Comparing density of states near the Fermi level and work function in films with (010) faces

Each row is one of 14 films with (010) faces, with its density of states near the Fermi level and work function as calculated with r2SCAN in GPAW. These calculations start from structures relaxed earlier with another method, namely PBE.

| crystal | crystal structure | film | DOS within 0.2 eV of the Fermi level (states/eV per atom) | work function (eV) |
|---|---|---|---|---|
| Cu2Pt(010) | Immm | 9.2 Å | 0.501 | 5.0 |
| PtSi(010) | – | 7 Å, Pt at the surface | 0.354 | 4.9 |
| TaVP2(010) | Imm2 | 6.6 Å | 0.537 | 4.9 |
| TaNbSe3(010) | P2_1/m | 6.9 Å | 0.453 | 4.9 |
| MoP2(010) | Cmc2_1 | 11.2 Å | 0.219 | 4.9 |
| TiIrSi2(010) | Pmc2_1 | 4.7 Å | 0.621 | 4.9 |
| Nb2AsP(010) | Imm2 | 6.9 Å | 0.525 | 4.7 |
| NbW(010) | Cmmm | 18.2 Å | 0.742 | 4.7 |
| CuAg2Sn(010) | P2_1/m | 7.0 Å | 0.354 | 4.5 |
| TiGa6W(010) | C2/m | 5.7 Å | 0.518 | 4.4 |
| TaAl(010) | Cmmm | 10.5 Å | 0.555 | 4.1 |
| HfTiSi2(010) | P2_1/m | 5.6 Å | 0.430 | 4.0 |
| VMoH(010) | Cm | 4.7 Å | 0.828 | 3.9 |
| ZrTa2C3(010) | Pmmn | 9.1 Å | 0.202 | 3.4 |

As for density of states near the Fermi level and work function, I can't see a clear link between them in these numbers. Of all the crystals here, VMoH(010) gives the highest density of states near the Fermi level, 0.828 states/eV per atom, and ZrTa2C3(010) the lowest density of states near the Fermi level, 0.202 states/eV per atom.